## Calculated Young's modulus and lattice parameter a of crystals with the cubic Laves structure

The table below lists the Young's modulus and lattice parameter a of 7 crystals with the cubic Laves structure, calculated with PET-MAD-S 1.6 in UPET.

```
crystal  Young's modulus (GPa)  a (Å)
Au2Pb                     35.1  8.062
LaMg2                     48.5  8.759
CdPd2                     76.3  7.439
BaPt2                    106.6  7.993
LaRh2                    117.7  7.667
YPt2                     184.2  7.638
NbRu2                    219.9  7.172
```

A higher Young's modulus generally goes together with a smaller lattice parameter a in this table. Comparing LaRh2 with CdPd2 gives a counterexample. The Young's modulus is higher for LaRh2 (117.7 GPa against 76.3 GPa), while the lattice parameter a is larger (7.667 Å against 7.439 Å). Of the crystals in the table, NbRu2 has the highest Young's modulus (219.9 GPa) and Au2Pb the lowest (35.1 GPa).